LDA calculations in ABINIT supplied the minimum direct gaps of the 13 crystals that contain bismuth in the following table. No relaxation was performed at this stage. The structures had already been relaxed with PBEsol. The mean atomic mass is not a calculated result. It follows directly from the chemical formula.

| crystal | minimum direct gap (eV) | mean atomic mass (u) |
|---|---|---|
| Ca2BiCl (P3m1) | 0.88 | 81 |
| NaBiS2 (I4_1/amd) | 0.88 | 74 |
| VFeBi (half-Heusler) | 0.96 | 105 |
| AgBiS2 (R-3m) | 1.07 | 95 |
| NbPb2BiO6 (Pmm2) | 1.59 | 81 |
| ScBiTeO2 (I4mm) | 1.60 | 83 |
| ScBiSeO2 (I4mm) | 1.92 | 73 |
| Ba2BiAsO6 (Fm-3m) | 2.41 | 65 |
| Ba2BiSbO6 (R-3) | 2.67 | 70 |
| Al2GaBiO6 (Pm) | 2.69 | 43 |
| KTi2BiO6 (Pmm2) | 2.94 | 44 |
| ScBiO3 (R3c) | 3.16 | 60 |
| Rb2KBiF6 (Fm-3m) | 4.66 | 53 |

Sorting the table by minimum direct gap shows the mean atomic mass decreasing for the most part. A departure from this is found for ScBiTeO2 and NaBiS2. Although the minimum direct gap of ScBiTeO2 is larger (1.60 eV versus 0.88 eV), its mean atomic mass is higher (83 u versus 74 u). Similar values of minimum direct gap need not imply similar values of mean atomic mass: Ba2BiSbO6 and Al2GaBiO6 have 2.67 eV and 2.69 eV, but 70 u and 43 u. The calculations cannot tell whether each of these crystals can be made, and a number of them are purely hypothetical.